# Crystals of space group R3c: band gaps

Calculations with LDA in GPAW give the band gaps of the 13 crystals of space group R3c listed in the table below. The crystal structures had been relaxed beforehand with another method, r2SCAN. The mean atomic mass in the table is not a result of the calculations. It follows directly from the formula. Band gaps calculated with LDA are usually smaller than measured ones.

| crystal | mean atomic mass (u) | band gap (eV) |
|---|---|---|
| TiVO3 | 29 | 0.0 |
| VInO3 | 43 | 0.0 |
| TiMnO3 | 30 | 0.5 |
| Ag3AsSe3 | 91 | 0.7 |
| Ag3BiS3 | 90 | 0.7 |
| Ag3AsS3 | 71 | 1.0 |
| Ag3AsO3 | 64 | 1.7 |
| AlInO3 | 38 | 2.4 |
| ScInO3 | 42 | 2.8 |
| NaNbO3 | 33 | 2.9 |
| LiTaO3 | 47 | 3.7 |
| CsGeF3 | 53 | 4.1 |
| LuAlO3 | 50 | 5.1 |

Along the series Ag3AsO3 1.7 eV, Ag3AsS3 1.0 eV, Ag3AsSe3 0.7 eV, in which a single element moves down its group, the band gap goes down with every step. In this set of crystals, knowing the mean atomic mass tells us little about the band gap. The two show no clear connection.